This table gives the elastic constant C44 and lattice parameter a of 12 crystals of space group F-43m that contain oxygen. The values come from MACE-MPA-0 calculations run in MACE.

```
crystal     C44 (GPa)  a (Å)
TiCO4           34.85  7.339
MgCr4O8         45.98  8.360
Mg4TeO7         60.90  8.688
MgIn4CdO8       64.44  9.186
KBaNbPbO6       65.57  8.430
BaSrHfRuO6      70.70  8.189
Mg4HfSiO8       78.41  8.460
BaSrHfVO6       82.21  8.130
Mg4SiPbO8       88.22  8.546
BaSrZrGeO6      95.91  8.104
Mg4SiSnO8       98.01  8.459
Mg4SiGeO8      112.83  8.282
```

The highest elastic constant C44 in the table belongs to Mg4SiGeO8, at 112.83 GPa. The lowest belongs to TiCO4, at 34.85 GPa. The elastic constant C44 varies without a clear pattern when the crystals are compared by lattice parameter a. Among the crystals, 4 contain silicon. Their mean elastic constant C44 is 94.37 GPa, against 65.07 GPa for the rest. In the series Mg4SiGeO8 112.83 GPa, Mg4SiSnO8 98.01 GPa, Mg4SiPbO8 88.22 GPa, only one element changes, moving down its group. The elastic constant C44 decreases every time.